### Calculated net spin moment per atom, formation energy, degree of spin polarisation near the Fermi level and maximum zone-centre phonon frequency without LO shift for crystals that contain aluminium

Listed below are 7 crystals that contain aluminium. Their net spin moment per atom, formation energy, degree of spin polarisation near the Fermi level and maximum zone-centre phonon frequency without LO shift were calculated in the unnamed code with PBEsol.

```
crystal   structure  net moment per atom (μB)  formation energy (eV/atom)  degree of spin polarisation (%)  max. phonon at Γ, no LO shift (cm⁻¹)
Mn3AlPt4      Im-3m                       1.6                      -0.403                            34.19                                 255.3
V2Zn5Al        C222                       0.6                       0.083                            11.99                                 295.4
TiAlO3          R3c                       0.2                      -2.912                            99.56                                 654.2
Al2CoRh        C2/m                       0.2                      -0.466                             6.19                                 384.2
Ti2AlAg      I4/mmm                       0.2                      -0.200                             5.16                                 324.9
V3Al          Pm-3n                       0.1                      -0.128                             1.81                                 362.9
Al4CoNi3     P4/mmm                       0.1                      -0.649                             9.33                                 385.0
```

Formation energy tends to fall as maximum zone-centre phonon frequency without LO shift rises in this table. For V3Al the maximum zone-centre phonon frequency without LO shift is higher than for Mn3AlPt4 (362.9 cm⁻¹, 255.3 cm⁻¹), but the formation energy is higher (-0.128 eV/atom, -0.403 eV/atom). Of all entries, TiAlO3 has the highest maximum zone-centre phonon frequency without LO shift and Mn3AlPt4 the lowest maximum zone-centre phonon frequency without LO shift, with 654.2 cm⁻¹ and 255.3 cm⁻¹.